What follows is a table of 6 crystals of three elements together with their Fermi velocity, density of states at the Fermi level and maximum atomic spin moment. The values are not measured but calculated, using PBE as implemented in SIESTA. All structures had first been relaxed with PBEsol, and the present calculations were carried out on these relaxed structures.

<table>
<tr><th>crystal</th><th>mean Fermi velocity (×10⁵ m/s)</th><th>DOS at the Fermi level (states/eV per atom)</th><th>max. spin moment of an atom (μB)</th></tr>
<tr><td>LiVSe2 (R-3m)</td><td>0.85</td><td>1.5</td><td>2.0</td></tr>
<tr><td>MgCuO2 (R-3m)</td><td>1.32</td><td>0.9</td><td>0.6</td></tr>
<tr><td>MgCoO2 (R-3m)</td><td>1.38</td><td>0.7</td><td>2.5</td></tr>
<tr><td>MgFeO2 (R-3m)</td><td>2.43</td><td>0.5</td><td>3.5</td></tr>
<tr><td>TiCrSe2 (P-3m1)</td><td>2.55</td><td>0.7</td><td>3.2</td></tr>
<tr><td>MgCrO2 (R-3m)</td><td>2.62</td><td>0.6</td><td>2.4</td></tr>
</table>

A tendency can be seen between the two properties, in that a higher Fermi velocity usually comes with a lower density of states at the Fermi level. A departure from this tendency is seen for TiCrSe2 and MgFeO2. Of the two, TiCrSe2 has the higher Fermi velocity, 2.55 ×10⁵ m/s compared with 2.43 ×10⁵ m/s, whereas its density of states at the Fermi level, 0.7 states/eV per atom, is higher than the 0.5 states/eV per atom of MgFeO2. Of the crystals listed, LiVSe2 has the highest density of states at the Fermi level, 1.5 states/eV per atom, and MgFeO2 the lowest, at 0.5 states/eV per atom.